### Longitudinal speed of sound and Poisson's ratio of crystals that contain arsenic

I ran MACE-MPA-0+D3(BJ) calculations in MACE 0.3.16 for 10 crystals that contain arsenic, and the table collects their longitudinal speed of sound and Poisson's ratio.

```json
[
  {"crystal": "GaIn4As5 (Imm2)", "longitudinal speed of sound (km/s)": 4.03, "Poisson's ratio": 0.33},
  {"crystal": "RuAs2 (Pnnm)", "longitudinal speed of sound (km/s)": 6.34, "Poisson's ratio": 0.24},
  {"crystal": "Na3AsS4 (I-43m)", "longitudinal speed of sound (km/s)": 4.16, "Poisson's ratio": 0.33},
  {"crystal": "BiAsTe2 (P3m1)", "longitudinal speed of sound (km/s)": 3.00, "Poisson's ratio": 0.35},
  {"crystal": "AlGa5As6 (C222)", "longitudinal speed of sound (km/s)": 4.99, "Poisson's ratio": 0.29},
  {"crystal": "Al3In3Sb4As2 (Cm)", "longitudinal speed of sound (km/s)": 4.06, "Poisson's ratio": 0.32},
  {"crystal": "GaIn4Sb2As3 (Cm)", "longitudinal speed of sound (km/s)": 3.74, "Poisson's ratio": 0.33},
  {"crystal": "Al3Ga2InAs4P2 (P1)", "longitudinal speed of sound (km/s)": 5.58, "Poisson's ratio": 0.31},
  {"crystal": "OsAs2 (Pnnm)", "longitudinal speed of sound (km/s)": 5.99, "Poisson's ratio": 0.24},
  {"crystal": "CaSbAsO6 (P312)", "longitudinal speed of sound (km/s)": 6.44, "Poisson's ratio": 0.28}
]
```

- Where the longitudinal speed of sound is higher, the Poisson's ratio is usually lower.
- CaSbAsO6 does not fit the trend. Compared with OsAs2, its longitudinal speed of sound is higher (6.44 km/s against 5.99 km/s), while its Poisson's ratio is higher (0.28 against 0.24).
- Longitudinal speed of sound ranges from 3.00 km/s for BiAsTe2 up to 6.44 km/s for CaSbAsO6.

Whether these crystals can all be made is outside what the calculations show, and a few of them exist only on paper.